For 10 point defects in crystals that contain iodine, maximum atomic spin moment and distance to the site's neighbours were computed with PBE+D3(BJ), using VASP 6.6.1, and are collected below.

| crystal | crystal structure | defect | max. spin moment of an atom (μB) | mean distance to neighbours (Å) |
|---|---|---|---|---|
| BeI2 | Ibam | Cu-doped, cell of 30 atoms | 0.29 | 2.5743 |
| SbSeI | Pnma | Te-doped, cell of 24 atoms | 0.31 | 3.0201 |
| SnPb2I6 | P-3m1 | Te-doped, cell of 36 atoms | 0.23 | 3.1116 |
| SbSI | Pnma | As-doped, cell of 24 atoms | 0.16 | 2.7412 |
| SnPb2I4Br2 | P3m1 | Te-doped, cell of 36 atoms | 0.27 | 3.1203 |
| CdI2 | P3m1 | 16.7% Se | 0.40 | 2.7374 |
| MgCdI2Br2 | Pmm2 | 12.5% Te | 0.42 | 2.7614 |
| CdHgI2Br2 | P-4m2 | S-doped, cell of 24 atoms | 0.44 | 2.4916 |
| Sb2SeSI2 | P2_1/m | Ti-doped, cell of 24 atoms | 0.74 | 2.4009 |
| MgI2 | CdI2 type | S-doped, cell of 27 atoms | 0.38 | 2.5102 |

Looking down the distance to the site's neighbours column, the values run from 2.4009 Å for Ti-doped Sb2SeSI2 to 3.1203 Å for Te-doped SnPb2I4Br2. As a rule, though with exceptions, the maximum atomic spin moment is smaller in crystals whose distance to the site's neighbours is larger. Compared with Cu-doped BeI2, MgCdI2Br2 with 12.5% Te has a larger distance to the site's neighbours, 2.7614 Å against 2.5743 Å, and nevertheless a larger maximum atomic spin moment, 0.42 μB against 0.29 μB.